Calculated density of states near the Fermi level and distance to the site's neighbours of point defects in crystals that contain antimony

The table covers 9 point defects in crystals that contain antimony. Each row gives density of states near the Fermi level and distance to the site's neighbours as calculated with PBEsol, using the unnamed code.

| crystal | crystal structure | defect | DOS within 0.4 eV of the Fermi level (states/eV per atom) | mean distance to neighbours (Å) |
|---|---|---|---|---|
| Cu3SbSe4 | I-42m | 16.7% Pb | 0.5 | 2.87 |
| ZnSiSb2 | R3m | Sn-doped, cell of 52 atoms | 0.2 | 2.86 |
| Ga2SbAs | R3m | Sn-doped, cell of 32 atoms | 0.1 | 2.58 |
| ThSbTe | P4/nmm | La-doped, cell of 24 atoms | 0.5 | 3.29 |
| HgGeSb2 | R3m | Si-doped, cell of 28 atoms | 0.3 | 2.49 |
| InSb | Cmcm | Ti-doped, cell of 24 atoms | 0.5 | 3.07 |
| Al4SbP3 | R3m | Ge-doped, cell of 32 atoms | 0.1 | 2.44 |
| LaPd2Sb2 | P4/nmm | 12.5% Pb | 0.4 | 2.74 |
| MnCuSb | I-4m2 | Pb-doped, cell of 24 atoms | 0.4 | 2.64 |

Crystals with a higher density of states near the Fermi level mostly have a larger distance to the site's neighbours as well, though not without exception. Pb-doped MnCuSb and Sn-doped ZnSiSb2 go against this: Pb-doped MnCuSb has the higher density of states near the Fermi level (0.4 states/eV per atom against 0.2 states/eV per atom), yet its distance to the site's neighbours is smaller, 2.64 Å against 2.86 Å. The distance to the site's neighbours is largest for La-doped ThSbTe, at 3.29 Å, and smallest for Ge-doped Al4SbP3, at 2.44 Å.